Work function and density of states near the Fermi level for a set of films with (100) faces that contain arsenic

For 9 films with (100) faces that contain arsenic I computed work function and density of states near the Fermi level at the PBE level in VASP 6.6.1. The table gives the values. Before these calculations, I had relaxed the crystal structures with PBEsol.

```
crystal,crystal structure,film,work function (eV),DOS within 0.2 eV of the Fermi level (states/eV per atom)
MnAs(100),Pnma,10.8 Å,4.784,0.53
NiAs2(100),Pnnm,11.8 Å,4.723,0.33
Ru3AsP2(100),–,"8 Å, As at the surface",4.575,0.78
LiMnAs(100),P4/nmm,3.8 Å,3.348,0.72
TaNbAsP(100),Imm2,5.0 Å,4.638,0.72
Mn3AsP2(100),–,"8 Å, As at the surface",4.647,0.77
NbSiAs(100),P4/nmm,8.7 Å,4.521,0.49
LaRu2As2(100),I4/mmm,8.4 Å,4.014,0.71
LaNi2As2(100),P4/nmm,8.4 Å,3.954,0.67
```

Within this set, the work function does not follow the density of states near the Fermi level in any recognizable manner. Among the entries, 3 crystals contain phosphorus. Their mean density of states near the Fermi level comes to 0.76 states/eV per atom, while the remaining crystals give 0.57 states/eV per atom.